Crystals that contain tellurium: calculated bulk modulus, density, elastic constant C33 and transverse speed of sound

All entries in the table below, the bulk modulus, density, elastic constant C33 and transverse speed of sound of 8 crystals that contain tellurium, are results of calculations with PET-OMAD-S performed in UPET 0.3.1.

```
crystal,structure,bulk modulus (GPa),density (g/cm³),C33 (GPa),transverse speed of sound (km/s)
Zn2TeS,P-4m2,59.71,5.16,87,2.4
GeBiTe2,R-3m,51.91,7.77,75,1.5
Sn2Pb2TeSe3,P4/mmm,50.49,7.32,128,1.7
Zn2HgTe2Se,I-4m2,49.89,6.57,67,1.7
Cd5Te4Se,R3m,41.34,5.80,69,1.5
Mg2ZnCd2Te5,R3m,39.04,4.98,67,1.6
MgCdTe2,P3m1,37.33,4.81,62,1.6
NaLiHgTe2,P-4m2,28.95,5.35,45,1.5
```

The elastic constant C33 and the bulk modulus broadly go together: where the elastic constant C33 is higher, the bulk modulus is usually higher as well. The tendency breaks down for Sn2Pb2TeSe3 and Zn2TeS: Sn2Pb2TeSe3 has the higher elastic constant C33 of the two (128 GPa against 87 GPa), yet its bulk modulus (50.49 GPa) is lower than that of Zn2TeS (59.71 GPa). Averaged over the 3 crystals that contain selenium, the elastic constant C33 is 88 GPa, compared with 67 GPa for the remaining ones. The elastic constant C33 spans a range from 45 GPa for NaLiHgTe2 to 128 GPa for Sn2Pb2TeSe3.